Set: 7 films that contain silicon. Quantities: mean nearest-neighbour distance, density of states near the Fermi level, surface energy and work function. Source: PBEsol calculations in GPAW 26.7.0.

| crystal | crystal structure | film | mean nearest-neighbour distance (Å) | DOS within 0.2 eV of the Fermi level (states/eV per atom) | surface energy (J/m²) | work function (eV) |
|---|---|---|---|---|---|---|
| TaWSi4(100) | C2/m | 4.0 Å | 2.5270 | 0.8 | 2.41 | 4.43 |
| Re2Si(110) | I4/mmm | 10.3 Å | 2.5142 | 0.6 | 2.86 | 4.66 |
| ZrSi(001) | Cmcm | 13.1 Å | 2.5626 | 0.3 | 2.03 | 3.64 |
| YAlSi(110) | Cmcm | 3.7 Å | 2.6553 | 0.8 | 1.56 | 3.25 |
| Ta2NbSi3Ge3(001) | C2 | 6.7 Å | 2.6074 | 0.8 | 2.32 | 4.33 |
| YAgSi(10-10) | P-62m | 6.0 Å | 2.7147 | 0.5 | 1.68 | 3.13 |
| Ta3Si5Ge(001) | C2 | 6.6 Å | 2.6103 | 0.8 | 2.60 | 4.30 |

Top of the range in surface energy: Re2Si(110), 2.86 J/m². Bottom: YAlSi(110), 1.56 J/m². A higher surface energy usually goes with a larger work function in this table. The trend fails for YAgSi(10-10) against YAlSi(110). Surface energy: 1.68 J/m² and 1.56 J/m². Work function: 3.13 eV and 3.25 eV. The work function of YAgSi(10-10) is smaller despite the higher surface energy.